**Band gap and formation energy of crystals that contain phosphorus**

The table below gives the band gap and formation energy of 17 crystals that contain phosphorus, calculated with SCAN in GPAW 26.7.0.

```
crystal	structure	band gap (eV)	formation energy (eV/atom)
HfP	P6_3/mmc	0.000	-1.4005
NbP	WC type	0.000	-1.0687
HfMoP2	P-3m1	0.000	-0.8630
AlP	zinc blende	1.924	-0.7624
VFeP	half-Heusler	0.673	-0.7088
Li4Zn4As3P	P-43m	1.317	-0.5798
Al2GaInP4	Cm	1.792	-0.5697
AlGa2AsP2	P3m1	1.837	-0.5028
GaP	zinc blende	1.893	-0.4566
AlGa5As4P2	Pmm2	1.436	-0.4332
Be2SiGeP4	I-4	1.094	-0.4099
AlGa2BP4	P-42m	1.349	-0.3873
InP	zinc blende	0.991	-0.3540
WP	WC type	0.000	-0.3163
ReMoP2	P-3m1	0.000	-0.3027
GaBP2	P3m1	0.598	-0.1683
YP6	Pm-3m	0.000	0.9919
```

Consider AlP 1.924 eV, GaP 1.893 eV, InP 0.991 eV. Here a single element moves down its group, and each step gives a lower value of the band gap. Knowing the band gap of a crystal here says little about its formation energy. Taking only the 5 crystals that contain aluminium, the band gap averages 1.668 eV. The remaining crystals average 0.547 eV.